## Crystals of space group R3m that contain bismuth and their lattice parameter a, formation energy and density

The numbers below are calculated, not measured. They give lattice parameter a, formation energy and density for 7 crystals of space group R3m that contain bismuth, from LDA runs in GPAW 26.7.0.

\begin{tabular}{lrrr}
\hline
crystal & a (Å) & formation energy (eV/atom) & density (g/cm³) \\
\hline
SnPbBi2 & 4.2688 & 0.10 & 9.96 \\
ScBiTeSe2 & 4.0185 & -0.89 & 6.73 \\
BiAsTe2S & 4.0347 & -0.18 & 7.16 \\
TlBiTeSe & 4.3282 & -0.32 & 8.61 \\
CuSiBiS & 3.9557 & -0.09 & 6.31 \\
BeGeBi2 & 4.2321 & 0.26 & 7.77 \\
GePbBi2 & 4.0823 & 0.18 & 10.13 \\
\hline
\end{tabular}

CuSiBiS has the smallest lattice parameter a here, 3.9557 Å. At the other end is TlBiTeSe, with 4.3282 Å. Crystals with a higher density mostly have a larger lattice parameter a as well. It's a tendency, not a rule. The trend breaks for GePbBi2 and TlBiTeSe. Their densities are 10.13 g/cm³ and 8.61 g/cm³, their lattice parameters a 4.0823 Å and 4.3282 Å. So GePbBi2 has the higher density but a smaller lattice parameter a.

Keep in mind that LDA usually underestimates volumes slightly. The densities are then slightly high.